Below are 6 point defects in crystals that contain potassium with their maximum shift of a host atom and maximum gap near the Fermi level. We computed them with PBEsol, using Quantum ESPRESSO.

```
crystal	crystal structure	defect	max. shift of a host atom (Å)	max. gap near the Fermi level (eV)
KPd2O3	R-3m	K vacancy, cell of 23 atoms	0.063	0.65
KI	rock salt	K vacancy, cell of 31 atoms	0.066	3.94
CsKH2F4	I422	K-on-Cs antisite, −1.5% biaxial strain in the (001) plane, cell of 32 atoms	0.177	6.54
K3NbO8	I-42m	K vacancy (8-fold site), cell of 23 atoms	0.210	2.63
K6MgO4	P6_3mc	K-on-Mg antisite, cell of 44 atoms	0.373	2.06
K2Ag2TeSe	P4mm	Ag interstitial, cell of 25 atoms	0.943	0.67
```

The Ag interstitial in K2Ag2TeSe has the largest maximum shift of a host atom, at 0.943 Å. The K vacancy in KPd2O3 has the smallest maximum shift of a host atom, at 0.063 Å. We see no clear link between the maximum gap near the Fermi level and the maximum shift of a host atom here.